## Band gaps of crystals of space group Cm

Band gaps were calculated for 8 crystals of space group Cm with r2SCAN in VASP and are collected below. Before the runs, all structures had been relaxed with PBE. The mean atomic mass column comes from the formula, not from the calculations.

```
crystal      mean atomic mass (u)  band gap (eV)
CuAgN2O4                    32.93          1.655
Al2Ga2InP5                  46.31          1.862
TaNbO5                      50.55          2.576
ScInS3                      51.19          1.527
MgSnBi2O6                   65.70          3.128
AlGa3Sb3P                   79.05          0.254
ZrHf6TiN8                   82.63          0.000
Ge2BiSb3Te8                124.31          0.000
```

In most rows a higher mean atomic mass goes with a smaller band gap. MgSnBi2O6 vs CuAgN2O4: the mean atomic mass of MgSnBi2O6 is higher (65.70 u vs 32.93 u), its band gap larger (3.128 eV vs 1.655 eV). Contrary to the trend. 3 crystals contain oxygen. Their mean band gap is 2.453 eV, against 0.729 eV for the rest. Caveat: some of these crystals exist only on paper, and calculations of this kind do not show which of them can be made.